Calculated bulk modulus, shear modulus, Debye temperature and longitudinal speed of sound for crystals that contain cobalt

The table lists the bulk modulus, shear modulus, Debye temperature and longitudinal speed of sound of 20 crystals that contain cobalt, calculated with MACE-MPA-0 in MACE.

```
crystal               bulk modulus (GPa)  shear modulus (GPa)  elastic Debye temperature (K)  longitudinal speed of sound (km/s)
Co3PtTe4 (P2/m)                     96.4                 33.0                          232.4                                 3.8
HoGa3Cd2Co (P-4m2)                  74.3                 38.3                          269.4                                 4.0
Co2Cu3AgSn2 (Amm2)                 111.1                 38.6                          279.0                                 4.2
CoNi2AuGe4 (Pm)                    112.1                 41.9                          288.6                                 4.3
Co2B (antifluorite)                212.6                 44.4                          387.0                                 6.0
FeCo2Pd (P2_1/m)                   160.3                 45.2                          319.1                                 4.9
Fe2CoNi (P2/m)                     158.1                 50.6                          366.8                                 5.2
TiFeCo2 (Heusler)                  177.9                 51.0                          379.5                                 5.7
CoPd6PtSi8 (Pm)                    157.3                 64.4                          387.4                                 5.5
FeCo2Pd3 (Pmm2)                    172.4                 68.4                          365.3                                 5.1
Co4NiSi10 (R-3m)                   188.4                 68.7                          532.6                                 7.6
Mn2Fe3Co3 (Pmmm)                   153.3                 77.4                          452.2                                 5.6
Nb2Co8CuMo (P-4m2)                 205.4                 77.8                          420.8                                 5.8
Fe2CoGe (F-43m)                    206.3                 79.0                          445.8                                 6.0
MnAl5Co2Ni2 (P4/mmm)               153.4                 81.8                          540.4                                 6.7
Lu2CoRu5B4 (Cmmm)                  206.8                 90.1                          419.8                                 5.6
Fe3Co4Pt5 (Pmmm)                   214.1                 98.0                          367.5                                 4.9
CoNiPtRu (P4mm)                    220.6                108.4                          404.2                                 5.2
Co3Rh2Ru (P3m1)                    238.7                116.9                          474.3                                 6.1
FeCo2NiB4 (Pm)                     263.6                121.9                          683.8                                 7.6
```

The shear modulus and the bulk modulus tend to rise together: a higher shear modulus usually comes with a higher bulk modulus. MnAl5Co2Ni2 and Co2B run counter to this tendency. The shear modulus of MnAl5Co2Ni2 (81.8 GPa) exceeds that of Co2B (44.4 GPa), whereas the bulk modulus of MnAl5Co2Ni2 (153.4 GPa) is lower than that of Co2B (212.6 GPa).